**Films that contain silicon: mean nearest-neighbour distance and surface energy**

Given: the mean nearest-neighbour distance and surface energy of 10 films that contain silicon, as calculated with MACE-MPA-0 in MACE.

| crystal | crystal structure | film | mean nearest-neighbour distance (Å) | surface energy (J/m²) |
|---|---|---|---|---|
| SnSiO4(100) | P-42_1m | 9.1 Å | 1.76 | 0.84 |
| ThSiO4(110) | I4_1/amd | 5.0 Å | 1.77 | 1.11 |
| SiGeO4(100) | P-42_1m | 8.7 Å | 1.78 | 0.95 |
| CrCoSi2(001) | P2_1 | 9.1 Å | 2.32 | 2.06 |
| NiRuSi2(010) | Pmn2_1 | 10.9 Å | 2.35 | 2.39 |
| TiCoSi(100) | Pnma | 12.2 Å | 2.36 | 2.80 |
| CrCo2Si(110) | Heusler | 7.9 Å | 2.37 | 1.96 |
| NiPdSiGe(010) | Pmc2_1 | 11.8 Å | 2.38 | 1.40 |
| TiWSi2(100) | Imm2 | 7.7 Å | 2.52 | 2.13 |
| CaSi2(11-20) | CdI2 type | 9.7 Å | 2.60 | 0.80 |

In this table, surface energy and mean nearest-neighbour distance show no clear relation. The mean surface energy is 0.97 J/m² among the 3 crystals that contain oxygen and 1.93 J/m² among the rest.